### Crystals of space group P6_3/mmc, calculated volume per atom, density and density of states near the Fermi level

Below are the volume per atom, density and density of states near the Fermi level of 11 crystals of space group P6_3/mmc. The values come from PBEsol calculations done in VASP 6.6.1, not from measurement. The mean atomic mass is not a result of the calculations. It follows directly from the formula.

\begin{tabular}{lrrrr}
\hline
crystal & volume per atom (Å³) & mean atomic mass (u) & density (g/cm³) & DOS within 0.2 eV of the Fermi level (states/eV per atom) \\
\hline
Li3Ag & 16.3 & 32.2 & 3.3 & 0.4 \\
Ni3Si & 10.4 & 51.0 & 8.2 & 0.6 \\
Al3Ru2 & 15.3 & 56.6 & 6.1 & 0.5 \\
TiCuAs & 14.6 & 62.1 & 7.1 & 0.5 \\
Mg3Pb & 23.3 & 70.0 & 5.0 & 0.4 \\
NaSb & 35.6 & 72.4 & 3.4 & 0.7 \\
PdRuGe & 14.1 & 93.4 & 11.0 & 0.8 \\
EuCuSb & 23.1 & 112.4 & 8.1 & 1.6 \\
Zn2Bi & 20.9 & 113.2 & 9.0 & 0.5 \\
IrRuGe & 13.9 & 122.0 & 14.5 & 0.7 \\
NiHg3 & 18.4 & 165.1 & 14.9 & 0.6 \\
\hline
\end{tabular}

- The highest density belongs to NiHg3, at 14.9 g/cm³. The lowest belongs to Li3Ag, at 3.3 g/cm³.
- In most cases, the crystal with the higher mean atomic mass also has the higher density.
- An example that does not fit is NaSb, whose mean atomic mass (72.4 u) is higher than that of Ni3Si (51.0 u), although its density (3.4 g/cm³) is lower than that of Ni3Si (8.2 g/cm³).
- NaSb ends up less dense than Ni3Si despite its heavier atoms. Each atom of NaSb occupies 35.6 Å³, against 10.4 Å³ for Ni3Si, and because density is mean atomic mass over volume per atom, that difference in volume decides the comparison.